### Crystals that contain cadmium: effective hole mass and effective electron mass

The table lists the effective hole mass and effective electron mass of 8 crystals that contain cadmium. The values were calculated with r2SCAN in the unnamed code. Some of these crystals exist only on paper. Calculations of this kind do not show which of them can be made.

```
crystal,structure,hole mass (mₑ),electron mass (mₑ)
ZnCd2O3,Cmc2_1,0.239,0.1
Cd2SiSnP4,I-4,0.318,0.1
Mg2ZnCdO4,P3m1,1.126,0.3
Cd2BiSbO6,R3,2.188,0.7
CaCdC2O6,R-3,2.054,0.8
CdS,zinc blende,0.351,0.2
CdSbO3,R3,2.213,1.0
CdSe,wurtzite,0.283,0.1
```

Of the crystals in the table, CdSbO3 has the largest effective hole mass, at 2.213 mₑ. ZnCd2O3 has the smallest, at 0.239 mₑ. Most crystals with a larger effective hole mass also show a larger effective electron mass. The tendency does not hold for Cd2BiSbO6 and CaCdC2O6. The effective hole mass of Cd2BiSbO6 is larger: 2.188 mₑ against 2.054 mₑ. But its effective electron mass is smaller: 0.7 mₑ against 0.8 mₑ. The mean effective hole mass is 1.564 mₑ for the 5 crystals that contain oxygen. It is 0.317 mₑ for the rest.